For 10 crystals that contain selenium, I give the minimum direct gaps below. These are calculated values, obtained with mBJ as implemented in VASP. Structures had been relaxed with PBE prior to these runs. Unlike the other columns, the mean atomic mass follows from the formula alone.

\begin{tabular}{lrrr}
\hline
crystal & structure & minimum direct gap (eV) & mean atomic mass (u) \\
\hline
Na2In2SeO3 & Imm2 & 2.0 & 50.3 \\
Ag3PSe3 & R3c & 1.8 & 84.5 \\
Sr4Se3S & R-3m & 3.7 & 77.4 \\
ZrSe2 & P4\_2/nmc & 1.0 & 83.1 \\
ZrHfSe4 & P2\_1/m & 1.2 & 97.6 \\
Cd3HgTe2Se2 & P3m1 & 0.7 & 118.9 \\
Ag3BiSe3 & R3c & 1.5 & 109.9 \\
PtSnSe & P2\_13 & 0.8 & 130.9 \\
MgZnSe2 & Cmmm & 3.2 & 61.9 \\
In2SeS & Pmn2\_1 & 2.1 & 85.2 \\
\hline
\end{tabular}

The largest minimum direct gap in the table belongs to Sr4Se3S, at 3.7 eV, and the smallest to Cd3HgTe2Se2, at 0.7 eV. On the whole, a larger minimum direct gap mostly comes with a lower mean atomic mass here. Sr4Se3S and Na2In2SeO3 do not fit the tendency. With 3.7 eV against 2.0 eV, Sr4Se3S has the larger minimum direct gap, while its mean atomic mass of 77.4 u is higher than the 50.3 u of Na2In2SeO3.